For 7 films with (110) faces that contain oxygen, the band gap and electron affinity were calculated with PBE in VASP 6.6.1 and are given in the table. All calculations use structures relaxed earlier with r2SCAN.

| crystal | crystal structure | film | band gap (eV) | electron affinity (eV) |
|---|---|---|---|---|
| GeO2(110) | rutile | 6.3 Å | 2.05 | 5.971 |
| Ba2CaMoO6(110) | Fm-3m | 11.8 Å | 2.09 | 2.821 |
| SnPbO3(110) | Cmcm | 12.4 Å | 1.77 | 3.619 |
| ZrSiO4(110) | I4_1/amd | 9.4 Å | 4.24 | 3.530 |
| K2O(110) | antifluorite | 11.2 Å | 1.07 | 1.429 |
| SiO2(110) | C222_1 | 13.0 Å | 1.80 | 4.512 |
| TiO2(110) | P4_2/mnm | 9.7 Å | 1.42 | 5.907 |

The largest electron affinity in the table belongs to GeO2(110) (5.971 eV), the smallest to K2O(110) (1.429 eV). In this table, band gap and electron affinity show no clear relation. The band gap hardly separates GeO2(110) (2.05 eV) from Ba2CaMoO6(110) (2.09 eV). Their electron affinity does: 5.971 eV against 2.821 eV.